Unnamed-code calculations at the HISS level gave the effective hole mass, bulk modulus and effective electron mass of 7 crystals of three elements shown in the table.

| crystal | structure | hole mass (mₑ) | bulk modulus (GPa) | electron mass (mₑ) |
|---|---|---|---|---|
| Be4CdTe5 | I-4m2 | 0.34 | 58.25 | 0.370 |
| CsBaBr3 | Pnma | 1.64 | 14.21 | 0.362 |
| B4AsP3 | Cm | 0.32 | 175.38 | 0.319 |
| HfCdN2 | P3m1 | 0.44 | 194.18 | 0.293 |
| CaGeO3 | cubic perovskite | 0.91 | 224.34 | 0.267 |
| LiGaSe2 | I-42d | 0.47 | 42.30 | 0.261 |
| ZnCd3Te4 | P3m1 | 0.29 | 44.19 | 0.122 |

The bulk modulus is highest for CaGeO3 (224.34 GPa) and lowest for CsBaBr3 (14.21 GPa). A clear trend of the bulk modulus with the effective hole mass is not found for these crystals.